The table below lists the formation energy, band gap and effective electron mass of 11 crystals that contain tin, calculated with PBEsol in Quantum ESPRESSO 7.5.

```
crystal     structure  formation energy (eV/atom)  band gap (eV)  electron mass (mₑ)
LiInSn2O6        Pmm2                      -1.523            0.9                0.22
SrCaSn2O6       I-42m                      -2.306            2.1                0.30
MgZnSiSnO6         R3                      -2.154            2.6                0.30
BaSrHfSnO6      F-43m                      -2.894            4.0                0.35
Si3SnO8            P2                      -2.421            3.7                0.36
Cs6ZnSnSe6         Cm                      -1.030            1.5                0.39
BaSrSnO4       Cmc2_1                      -2.424            2.8                0.39
HfSnO4           P2/c                      -2.663            3.3                0.44
Ba2TiSnO6        P4mm                      -2.769            2.5                0.51
CdSnS2            R3m                      -0.368            0.7                0.51
Li8SnO6        P6_3cm                      -1.869            2.4                0.59
```

At the two ends of the range in effective electron mass are LiInSn2O6, with 0.22 mₑ, and Li8SnO6, with 0.59 mₑ. For the crystals listed, the effective electron mass gives no reliable indication of the band gap.